### Gap between filled and empty levels and outward shift of the neighbours for a set of point defects in crystals that contain hydrogen

The following 9 point defects in crystals that contain hydrogen were calculated with PBEsol, using GPAW 26.7.0. For each crystal the table shows the gap between filled and empty levels and outward shift of the neighbours.

<table>
<tr><th>crystal</th><th>crystal structure</th><th>defect</th><th>gap between filled and empty levels (eV)</th><th>mean outward shift of neighbours (Å)</th></tr>
<tr><td>GeH</td><td>–</td><td>H vacancy, sheet, cell of 35 atoms</td><td>0.000</td><td>−0.808</td></tr>
<tr><td>AgH</td><td>wurtzite</td><td>H vacancy, cell of 35 atoms</td><td>0.000</td><td>−0.128</td></tr>
<tr><td>CsRbH2</td><td>R-3m</td><td>Rb-on-Cs antisite, cell of 28 atoms</td><td>2.309</td><td>−0.088</td></tr>
<tr><td>RbMgHBr2</td><td>Pmmm</td><td>Mg vacancy, cell of 29 atoms</td><td>3.360</td><td>−0.052</td></tr>
<tr><td>AlHSe2</td><td>Pnma</td><td>H vacancy, cell of 31 atoms</td><td>0.000</td><td>0.017</td></tr>
<tr><td>CsCaH3</td><td>cubic perovskite</td><td>Ca vacancy, cell of 39 atoms</td><td>0.000</td><td>0.075</td></tr>
<tr><td>CsRb3H4</td><td>Pm-3m</td><td>Cs-on-Rb antisite, cell of 32 atoms</td><td>2.117</td><td>0.080</td></tr>
<tr><td>RbH</td><td>I4/mmm</td><td>Rb vacancy, −2% biaxial strain in the (001) plane, cell of 31 atoms</td><td>0.000</td><td>0.188</td></tr>
<tr><td>Cs2HF</td><td>R-3m</td><td>Cs vacancy, cell of 27 atoms</td><td>0.000</td><td>0.299</td></tr>
</table>

Knowing the gap between filled and empty levels of a crystal in this table tells you little about its outward shift of the neighbours. The outward shift of the neighbours is largest for the Cs vacancy in Cs2HF (0.299 Å) and smallest for the H vacancy in GeH (−0.808 Å).